### Calculated layer spacing and work function for sheets that contain phosphorus

This data set lists the layer spacing and work function of 9 sheets that contain phosphorus, all calculated with rev-vdW-DF2 in VASP.

```json
[
  {"crystal": "FePS3", "form": "2 layers", "layer spacing (Å)": 6.3015, "work function (eV)": 5.44},
  {"crystal": "MnPS3", "form": "2 layers", "layer spacing (Å)": 6.4310, "work function (eV)": 5.42},
  {"crystal": "CrPSe4", "form": "2 layers", "layer spacing (Å)": 6.3384, "work function (eV)": 5.38},
  {"crystal": "MnNiP2S6", "form": "2 layers", "layer spacing (Å)": 6.3790, "work function (eV)": 5.37},
  {"crystal": "MnFeP2S6", "form": "2 layers", "layer spacing (Å)": 6.3168, "work function (eV)": 5.32},
  {"crystal": "Ti2PTe2", "form": "parallel, Te over P", "layer spacing (Å)": 9.5891, "work function (eV)": 5.14},
  {"crystal": "NiSnP2Se6", "form": "2 layers", "layer spacing (Å)": 6.6199, "work function (eV)": 5.11},
  {"crystal": "MnBi2P2I2", "form": "2 layers", "layer spacing (Å)": 13.6881, "work function (eV)": 4.89},
  {"crystal": "MnCrP2S6", "form": "2 layers", "layer spacing (Å)": 6.2813, "work function (eV)": 4.68}
]
```

Knowing the work function of a crystal in this set does not tell you much about its layer spacing. Of all crystals in the table, FePS3 has the largest work function (5.44 eV) and MnCrP2S6 the smallest (4.68 eV). With a work function of 5.14 eV for Ti2PTe2 and 5.11 eV for NiSnP2Se6, the two are close in this respect. Their layer spacing, however, differs clearly, at 9.5891 Å against 6.6199 Å.